**Computed density of states near the Fermi level, volume per atom and formation energy for crystals of space group I4/mmm**

Below are 14 crystals of space group I4/mmm with their density of states near the Fermi level, volume per atom and formation energy, calculated with PBE using VASP. The mean atomic mass is set by the formula alone, not by the calculations.

| crystal | mean atomic mass (u) | DOS within 0.2 eV of the Fermi level (states/eV per atom) | volume per atom (Å³) | formation energy (eV/atom) |
|---|---|---|---|---|
| Hf3BC2 | 95.05 | 0.3 | 13.011 | −0.803 |
| YNi2P2C | 46.71 | 0.5 | 13.503 | −0.610 |
| MgCu2 | 50.47 | 0.3 | 14.379 | −0.058 |
| MnPt4 | 167.05 | 1.2 | 15.267 | −0.176 |
| MnAl4Ni | 36.93 | 0.4 | 15.437 | −0.370 |
| Pd2Pt3 | 159.62 | 2.0 | 15.470 | −0.008 |
| Ba2RuO4 | 62.82 | 0.5 | 15.698 | −2.020 |
| TaW2Mo2 | 148.11 | 0.4 | 16.399 | −0.076 |
| Ag2HgO2 | 89.67 | 0.3 | 16.605 | −0.058 |
| ZnAg2 | 93.71 | 0.3 | 16.746 | −0.037 |
| SrNi2Ge2 | 70.05 | 0.6 | 18.262 | −0.513 |
| Sc4Sb2O | 62.76 | 0.7 | 20.220 | −1.421 |
| LuAu2 | 189.64 | 0.3 | 20.345 | −0.853 |
| BaNi2As2 | 80.91 | 0.8 | 20.507 | −0.658 |

There is no obvious link between the formation energy and the volume per atom here. The range of volume per atom runs from 13.011 Å³ for Hf3BC2 up to 20.507 Å³ for BaNi2As2.